For 17 crystals that contain nitrogen, volume per atom, Young's modulus and bulk modulus were calculated with PET-OMat-S in UPET 0.3.1, and the table gives the results.

| crystal | structure | volume per atom (Å³) | Young's modulus (GPa) | bulk modulus (GPa) |
|---|---|---|---|---|
| TaW2CN2 | Amm2 | 10.669 | 502 | 354.53 |
| Cr4MoN5 | P-6m2 | 8.527 | 441 | 353.34 |
| WMo5N6 | C2/m | 10.066 | 537 | 347.79 |
| TaV7N8 | Fmm2 | 8.934 | 603 | 347.74 |
| TaNb3N4 | C2 | 11.070 | 535 | 325.02 |
| Ta3CrCN3 | Pm | 10.398 | 504 | 323.87 |
| TiNbCN | I-4m2 | 10.668 | 415 | 273.02 |
| HfNb2CN2 | Imm2 | 11.487 | 348 | 270.09 |
| HfTi4C2N3 | Imm2 | 10.339 | 425 | 254.45 |
| ZnMo3N | Pm-3m | 13.735 | 277 | 237.89 |
| HfCrN2 | Pmm2 | 9.989 | 384 | 229.86 |
| Ti3CN | R-3 | 11.645 | 282 | 193.07 |
| YSc4InN6 | P4mm | 12.385 | 289 | 170.87 |
| Y3Sc2InN6 | P3m1 | 13.358 | 259 | 164.44 |
| LuN | rock salt | 13.428 | 315 | 155.19 |
| Li12MoTeN8 | P-4m2 | 10.147 | 159 | 78.16 |
| Al2Ga3Sb3N2 | Cm | 20.511 | 76 | 71.21 |

At the ends of the Young's modulus range stand Al2Ga3Sb3N2, with 76 GPa, and TaV7N8, with 603 GPa. A higher bulk modulus tends to go with a higher Young's modulus, though not without exceptions. An exception is TaW2CN2. Its bulk modulus, 354.53 GPa, is higher than that of TaV7N8, 347.74 GPa, but its Young's modulus, 502 GPa, is lower than the 603 GPa of TaV7N8. Split by whether they contain tantalum, the crystals give mean Young's moduli of 536 GPa for the 4 that do and 324 GPa for the others. Calculations of this kind do not establish that all of these crystals can be made. Some exist only on paper.